This section reports volume per atom, density and formation energy of 10 crystals that contain mercury, computed with PBEsol in the unnamed code. Mean atomic masses in the table are derived from the formulae, not from the calculations.

| crystal | structure | mean atomic mass (u) | volume per atom (Å³) | density (g/cm³) | formation energy (eV/atom) |
|---|---|---|---|---|---|
| CdHg3Te4 | P-4m2 | 153.07 | 34.45 | 7.378 | −0.200 |
| ZnHg5Te6 | I222 | 152.83 | 29.58 | 8.580 | −0.111 |
| Hg6As3P | R-3m | 145.93 | 25.57 | 9.477 | 0.322 |
| ZnHg4Te4Se | R3m | 145.71 | 32.01 | 7.559 | −0.191 |
| Cd3Hg2Te5 | R3m | 137.64 | 34.30 | 6.664 | −0.287 |
| Mn2ZnHgSb4 | P-3m1 | 107.86 | 21.38 | 8.377 | 0.057 |
| In2HgS4 | spinel | 79.78 | 22.96 | 5.769 | −0.523 |
| Zn2HgS3 | P1 | 71.25 | 19.00 | 6.228 | −0.472 |
| Zn5HgSe2S4 | P3m1 | 67.81 | 21.19 | 5.315 | −0.656 |
| Na4Zn3HgAs4 | I-42m | 65.70 | 20.80 | 5.244 | −0.340 |

- Of the crystals listed, CdHg3Te4 has the largest volume per atom, at 34.45 Å³, and Zn2HgS3 the smallest, at 19.00 Å³.
- There is a tendency for the volume per atom to be larger in crystals whose mean atomic mass is higher, with some exceptions.
- The tendency does not hold for ZnHg5Te6 compared with Cd3Hg2Te5. With a higher mean atomic mass (152.83 u, against 137.64 u for Cd3Hg2Te5), ZnHg5Te6 has a smaller volume per atom, 29.58 Å³ against 34.30 Å³.
- For the 4 crystals in the table that contain tellurium, the volume per atom averages 32.59 Å³. The remaining crystals average 21.82 Å³.